We ran PET-OMat-S calculations in UPET 0.3.1 for 9 crystals of space group P-6m2 and report their elastic constant C11 and density in the following table.

```
crystal	C11 (GPa)	density (g/cm³)
ZrTi6CrC4	247	5.098
NiRu3	467	11.405
Si3GePb2	85	5.690
ScVInC	199	5.867
MgMn6Al3As3	235	5.861
Y2NiSi3	162	4.799
Co3Pd	302	9.681
TiNb2CN2	495	6.928
Mn3Fe3Si2	278	7.165
```

In most cases, the crystal with the higher elastic constant C11 also has the higher density. Against the tendency, the density of ZrTi6CrC4 is lower than that of ScVInC (5.098 g/cm³ against 5.867 g/cm³), even though ZrTi6CrC4 has the higher elastic constant C11 (247 GPa against 199 GPa). The density ranges from 4.799 g/cm³ for Y2NiSi3 to 11.405 g/cm³ for NiRu3.